# Crystals of space group C2/m: calculated shear modulus and bulk modulus

Using UPET at the PET-MAD-S 1.6 level, we have calculated the shear modulus and bulk modulus of 15 crystals of space group C2/m. The results are collected in the table below.

\begin{tabular}{lrr}
\hline
crystal & shear modulus (GPa) & bulk modulus (GPa) \\
\hline
HfSi2GeO8 & 158.5 & 264.27 \\
Hf4CdPt & 44.0 & 120.16 \\
ZrNb3N4 & 103.9 & 243.17 \\
BaW2O6 & 41.9 & 104.59 \\
Zr4W3N7 & 55.1 & 205.11 \\
WMoN2 & 177.2 & 324.11 \\
TiWSi4 & 133.0 & 157.41 \\
Hf4Ta2NbC7 & 165.7 & 239.40 \\
Pb2SeS & 24.7 & 51.93 \\
ZrHfMo2C4 & 151.8 & 257.27 \\
Ge8Te4Se3S & 36.7 & 55.26 \\
Cd2Bi2O7 & 22.4 & 65.76 \\
Sr4VAlO8 & 83.1 & 130.03 \\
HfWSi4 & 108.0 & 149.35 \\
Sn8Se5S3 & 26.2 & 51.52 \\
\hline
\end{tabular}

A higher shear modulus is, for the most part, accompanied by a higher bulk modulus. Comparing TiWSi4 with ZrNb3N4 illustrates a departure from the trend. With a shear modulus of 133.0 GPa against 103.9 GPa, TiWSi4 might be expected to follow the pattern, yet its bulk modulus of 157.41 GPa is lower than the 243.17 GPa found for ZrNb3N4. The 3 crystals that contain selenium have a mean shear modulus of 29.2 GPa, compared with 103.7 GPa for the remainder.